# Crystals that contain lead: Young's modulus, bulk modulus and formation energy

The following data cover 13 crystals that contain lead. Their Young's modulus, bulk modulus and formation energy were calculated with MACE-MPA-0, using MACE.

| crystal | Young's modulus (GPa) | bulk modulus (GPa) | formation energy (eV/atom) |
|---|---|---|---|
| CsSnPbCl5 (Fmmm) | 14 | 10 | -1.46 |
| CsPbBrCl2 (P4/mmm) | 24 | 21 | -1.58 |
| Si2Ge3Pb2C (Fmm2) | 36 | 51 | 0.35 |
| Si2Ge2PbC (Imm2) | 44 | 42 | 0.41 |
| Ge2SnPb3C2 (Pmm2) | 50 | 59 | 0.79 |
| LaPb3 (Cu3Au type) | 52 | 50 | -0.45 |
| ZnPb3Se4 (Pm-3m) | 56 | 47 | -0.43 |
| BaZn3Pb2O6 (C2) | 62 | 79 | -1.56 |
| Si2Ge3Pb (Cm) | 63 | 54 | 0.17 |
| YPbPSe (P4/mmm) | 83 | 63 | -0.96 |
| Si16Ge2SnPb (Pm) | 95 | 75 | 0.10 |
| Ti4Pt4Sn3Pb (P-43m) | 120 | 127 | -0.76 |
| V4Ni4Si3Pb (P-43m) | 144 | 138 | -0.13 |

No clear pattern links the bulk modulus to the formation energy in these data. Calculations of this kind do not show whether all of these crystals can be made, and some of them exist only on paper.